Below are 14 crystals that contain lithium with their volume per atom, band gap and Fermi velocity. All values are calculated, with SCAN in GPAW.

```
crystal,volume per atom (Å³),band gap (eV),mean Fermi velocity (×10⁵ m/s)
Li2InRh (F-43m),15.17,0.0,8.02
Li2AlRh (F-43m),13.07,0.0,8.28
Li3Pb (Fm-3m),18.37,0.0,8.68
Li3In (Fm-3m),18.13,0.0,8.90
LiY2Pt (Heusler),21.48,0.0,3.58
LiGa3 (Cu3Au type),15.95,0.0,13.87
LiAg2 (P-3m1),16.29,0.0,11.61
Li2PdSb (F-43m),15.57,0.0,8.53
LiLu2Pt (Heusler),19.49,0.0,3.26
LiAu (CsCl type),14.56,0.0,11.81
LiNiO2 (R-3m),8.38,0.0,1.91
Li3Cd (Fm-3m),18.04,0.0,8.16
LiGa2Ni (Heusler),12.30,0.0,10.49
Li2GaRh (F-43m),12.98,0.0,8.32
```

No crystal here has a volume per atom above that of LiY2Pt (21.48 Å³) or below that of LiNiO2 (8.38 Å³). Sorting the crystals by Fermi velocity does not bring their volume per atom into any recognisable order. One element changes down its group in Li2AlRh 13.07 Å³, Li2GaRh 12.98 Å³, Li2InRh 15.17 Å³, and the volume per atom follows no single direction.